Below are transverse speed of sound and elastic constant C44 of 10 crystals of 5 elements. None of the values is measured. They were computed in VASP with PBEsol.

```
crystal      structure  transverse speed of sound (km/s)  C44 (GPa)
NaLiGeTeO6          R3                             2.738         16
ZrHfSiGeO8         I-4                             3.816         82
BaSrTiSnO6       F-43m                             4.024        100
Na2ScH4ClO4     P4/nmm                             2.459         20
Sr2Ti2P2OF2     I4/mmm                             3.356         45
LiCdAgSiSe4        I-4                             1.763         18
CdCuAgSiS4         I-4                             2.269         31
CaLaTiAlO6       F-43m                             4.753        125
RbSrCO3F         P-6m2                             2.575         17
ZnBeGeSnP4         I-4                             3.493         64
```

No crystal here exceeds CaLaTiAlO6 in transverse speed of sound, at 4.753 km/s. None falls below LiCdAgSiSe4, at 1.763 km/s. The elastic constant C44 and the transverse speed of sound tend to rise together. Crystals with a higher elastic constant C44 mostly have a higher transverse speed of sound. Compare CdCuAgSiS4 with NaLiGeTeO6. The elastic constant C44 of CdCuAgSiS4 is higher, at 31 GPa against 16 GPa. The transverse speed of sound of CdCuAgSiS4 is lower, at 2.269 km/s against 2.738 km/s. This breaks the trend.